Logged here are 8 crystals of space group P-3m1 that contain fluorine with their elastic constant C13 and Young's modulus, computed at the SevenNet-0 level using SevenNet 0.13.0.

```
crystal,C13 (GPa),Young's modulus (GPa)
LiTl2FeF6,11,14.78
K2TiF6,15,24.06
TiTl2F6,16,19.00
Na5LiF6,31,65.88
Ag3Br2F,43,16.90
SrPb2F6,45,68.68
Ca2PbF6,55,75.57
MgMn2F6,88,59.16
```

For Young's modulus, the extremes are Ca2PbF6 at 75.57 GPa and LiTl2FeF6 at 14.78 GPa, the former being the highest and the latter the lowest in the set. Elastic constant C13 and Young's modulus broadly go together here: a higher elastic constant C13 usually comes with a higher Young's modulus. It does not hold for Ag3Br2F against K2TiF6: elastic constant C13 43 GPa against 15 GPa, but Young's modulus 16.90 GPa against 24.06 GPa, so the Young's modulus of Ag3Br2F is lower. MgMn2F6 and SrPb2F6 also break the pattern. Although MgMn2F6 has a higher elastic constant C13 than SrPb2F6 (88 GPa and 45 GPa respectively), its Young's modulus is lower: 59.16 GPa, compared with 68.68 GPa.